# Densities of states near the Fermi level, computed for crystals of space group Pmn2_1

Calculations with LDA (VWN) in FLEUR MaX-R8.1 gave the densities of states near the Fermi level of 18 crystals of space group Pmn2_1 shown in the table. Before the property calculations, each structure was relaxed with PBEsol. The mean atomic mass listed for each crystal follows directly from its formula.

```
crystal   mean atomic mass (u)  DOS within 0.2 eV of the Fermi level (states/eV per atom)
Mn2GaB                   47.60                                                       0.76
Mn2GeB                   48.33                                                       0.82
VFeAs2                   64.16                                                       0.97
VNiAs2                   64.87                                                       0.92
VCoAs2                   64.93                                                       0.83
ScTaAl2                  69.97                                                       0.65
CoSbS                    70.92                                                       0.19
HfNiSi2                  73.34                                                       0.30
TiPtSi2                  74.78                                                       0.36
NiPtSi2                  77.49                                                       0.27
CoPtSi2                  77.55                                                       0.21
NiPdGe2                  77.59                                                       0.31
CoPdGe2                  77.65                                                       0.39
VWC                      82.26                                                       0.51
WMoC                     97.27                                                       0.53
PtIrSi2                 110.87                                                       0.13
PdPtGe2                 111.69                                                       0.28
PtIrSiGe                122.00                                                       0.14
```

Density of states near the Fermi level ranges from 0.13 states/eV per atom for PtIrSi2 to 0.97 states/eV per atom for VFeAs2. The data show a general tendency for density of states near the Fermi level to fall as mean atomic mass rises. One exception: mean atomic mass is 97.27 u for WMoC and 70.92 u for CoSbS, while density of states near the Fermi level is 0.53 states/eV per atom for WMoC and 0.19 states/eV per atom for CoSbS, so the density of states near the Fermi level of WMoC is higher despite its higher mean atomic mass. ScTaAl2 and CoSbS have nearly the same mean atomic mass (69.97 u and 70.92 u) but clearly different density of states near the Fermi level (0.65 states/eV per atom and 0.19 states/eV per atom). For the 3 entries that contain arsenic, the mean density of states near the Fermi level is 0.91 states/eV per atom. It is 0.39 states/eV per atom for all other entries.